**Calculated Young's modulus and volume per atom for crystals of space group P3m1**

The values below were calculated, not measured. They cover Young's modulus and volume per atom for 7 crystals of space group P3m1 and were obtained with PBEsol in the unnamed code. Some of the crystals considered exist only on paper, and calculations of this kind do not show which of them can be made.

| crystal | Young's modulus (GPa) | volume per atom (Å³) |
|---|---|---|
| TaMo2CN2 | 545.0 | 10.3 |
| WPN | 378.9 | 12.1 |
| Sr3ZrTiRuO9 | 244.7 | 12.5 |
| Si11Ge | 149.4 | 20.2 |
| In2AuP3 | 36.9 | 23.6 |
| Cd4SeS3 | 46.1 | 25.5 |
| LaBiTe2F2 | 33.1 | 26.6 |

In Young's modulus, the table spanned 33.1 GPa (LaBiTe2F2) to 545.0 GPa (TaMo2CN2). On the whole, a larger volume per atom went with a lower Young's modulus in this table. Against this tendency, Cd4SeS3 had a larger volume per atom than In2AuP3 (25.5 Å³ and 23.6 Å³) but a higher Young's modulus (46.1 GPa and 36.9 GPa).